## Shear modulus and bulk modulus for a set of crystals that contain gallium

We calculated the shear modulus and bulk modulus of 12 crystals that contain gallium with MACE-MPA-0 in MACE 0.3.16, and the table summarizes the results.

| crystal | structure | shear modulus (GPa) | bulk modulus (GPa) |
|---|---|---|---|
| YGaO3 | C2/m | 52.6 | 125.86 |
| GaIn2P3 | C222_1 | 33.0 | 72.11 |
| Li4GaAu2Pb | R3m | 20.5 | 48.58 |
| GaP | rock salt | 55.5 | 91.58 |
| GaNi3Hg2 | P4/mmm | 36.6 | 118.09 |
| GaSnBO4 | Pnma | 38.7 | 70.55 |
| Al3Ga2AsP4 | Imm2 | 42.4 | 88.52 |
| Sc3AlGa4O12 | P1 | 57.5 | 140.14 |
| Al3Ga2AsP4 | R3m | 41.6 | 87.93 |
| CaGa2CdPd | P4/nmm | 16.3 | 51.73 |
| Sc2AlGa2N5 | R-3m | 113.2 | 214.82 |
| Ga4CO4 | Cmc2_1 | 40.4 | 77.01 |

Of all the crystals listed, Sc2AlGa2N5 has the highest bulk modulus, at 214.82 GPa. The lowest value belongs to Li4GaAu2Pb, at 48.58 GPa. The shear modulus and the bulk modulus tend to go together in this table: a higher shear modulus usually comes with a higher bulk modulus. Compare Al3Ga2AsP4 (R3m) with GaNi3Hg2. Although Al3Ga2AsP4 (R3m) has the higher shear modulus (41.6 GPa versus 36.6 GPa), its bulk modulus of 87.93 GPa is lower than the 118.09 GPa of GaNi3Hg2. The mean bulk modulus is 132.85 GPa for the 4 crystals that contain aluminium and 81.94 GPa for all others.